Values of density, formation energy and mean nearest-neighbour distance were calculated for 13 crystals of four elements using PET-OMat-S in UPET 0.3.1 and are tabulated here.

| crystal | structure | density (g/cm³) | formation energy (eV/atom) | mean nearest-neighbour distance (Å) |
|---|---|---|---|---|
| Ta2W4C3N3 | Cm | 15.21 | −0.5035 | 2.2001 |
| Al3InCo2Ni2 | I4mm | 7.00 | −0.4121 | 2.5054 |
| SiGe4PbN8 | C2/m | 6.96 | 0.1460 | 1.9557 |
| Sc2Co2SiSn | Fmm2 | 6.00 | −0.2933 | 2.5530 |
| LiTlSnSb2 | P-4m2 | 5.23 | −0.0907 | 3.0110 |
| GaIn2Sb2P | Imm2 | 5.18 | −0.1266 | 2.5998 |
| Al2GaInN4 | P-4m2 | 5.04 | −0.7997 | 1.9557 |
| Mg2ZnCdTe4 | Pm | 4.54 | −0.6642 | 2.7557 |
| RbLuTeSe | Pmm2 | 4.35 | −1.2808 | 2.9182 |
| Mg2ZnCdSe4 | Pm | 4.20 | −0.9485 | 2.5517 |
| LiScAg2Cl6 | Fm-3m | 3.34 | −1.3384 | 2.6637 |
| Y2MgSiS6 | P-6m2 | 3.04 | −1.2800 | 2.4615 |
| Ca2Li2SbAs | P4mm | 2.64 | −0.6482 | 2.7168 |

The formation energy ranges from −1.3384 eV/atom for LiScAg2Cl6 to 0.1460 eV/atom for SiGe4PbN8. The density mostly increases along with the formation energy, with some exceptions. One exception is LiTlSnSb2 compared with Ta2W4C3N3. Its formation energy of −0.0907 eV/atom exceeds the −0.5035 eV/atom of Ta2W4C3N3, while its density of 5.23 g/cm³ is lower than the 15.21 g/cm³ of Ta2W4C3N3. Likewise, Ca2Li2SbAs has a higher formation energy than RbLuTeSe (−0.6482 eV/atom and −1.2808 eV/atom), while its density of 2.64 g/cm³ is lower than the 4.35 g/cm³ found for RbLuTeSe. The 3 crystals that contain antimony have a mean formation energy of −0.2885 eV/atom, against −0.7375 eV/atom for the others.